The values in the table below are the Young's modulus and density of 9 crystals that contain mercury, calculated with PET-MAD-S 1.6 using UPET 0.3.1.

| crystal | structure | Young's modulus (GPa) | density (g/cm³) |
|---|---|---|---|
| Cu2HgPbS4 | I-42m | 56.2 | 6.20 |
| Be2Cd2HgSe5 | P3m1 | 51.6 | 5.77 |
| ZnCd2HgSe4 | Cm | 46.0 | 6.10 |
| Mg3ZnCd2Hg2Se8 | Cm | 45.3 | 5.32 |
| InHgPt | P3m1 | 39.5 | 12.70 |
| CdHgSeS | P222_1 | 37.8 | 6.40 |
| Cd2Hg5Se7 | R3m | 35.9 | 7.15 |
| Cd2Hg5S7 | R3m | 33.5 | 6.64 |
| Sr2InCdHg4 | R-3m | 22.5 | 9.47 |

The Young's modulus tends to move opposite to the density, in the sense that crystals whose density is higher mostly have a lower Young's modulus. An example that does not follow the pattern is Cu2HgPbS4, whose density of 6.20 g/cm³ exceeds the 5.32 g/cm³ of Mg3ZnCd2Hg2Se8, while the Young's modulus of Cu2HgPbS4 (56.2 GPa) is higher than that of Mg3ZnCd2Hg2Se8 (45.3 GPa). InHgPt comes out with the highest density in the table (12.70 g/cm³), and Mg3ZnCd2Hg2Se8 with the lowest density (5.32 g/cm³).